Using GPAW and HSE06@PBE, the minimum direct gaps were calculated for 10 crystals that contain lithium, as listed in the table below. All calculations start from structures that had already been relaxed with PBEsol. The mean atomic mass needs no calculation, since the formula alone fixes it.

```
crystal     structure  mean atomic mass (u)  minimum direct gap (eV)
Li2SO4           Cmcm                  15.7                    8.546
NaLiCl2          R-3m                  25.2                    6.946
Li8SiGeO8        Amm2                  15.8                    6.497
Li2Ge2O5         Ccc2                  26.6                    5.404
Li16Ta2N8O        R-3                  22.3                    4.638
NaLiAl2Se4     C222_1                  50.0                    3.542
Li3Bi        P6_3/mmc                  57.4                    1.523
LiBeSb         P4/nmm                  45.9                    1.313
Li2GePbTe4        I-4                 100.5                    1.111
NaLiAs2Se4         Cm                  62.0                    0.920
```

Li2SO4 has the largest minimum direct gap in the table, at 8.546 eV, and NaLiAs2Se4 the smallest, at 0.920 eV. Crystals with a larger minimum direct gap mostly have a lower mean atomic mass. It does not hold for NaLiCl2 and Li8SiGeO8. Here the crystal with the larger minimum direct gap, NaLiCl2 (6.946 eV against 6.497 eV), is also the one whose mean atomic mass is higher (25.2 u against 15.8 u). For the 4 crystals that contain oxygen, the mean minimum direct gap is 6.271 eV, while the other crystals average 2.559 eV.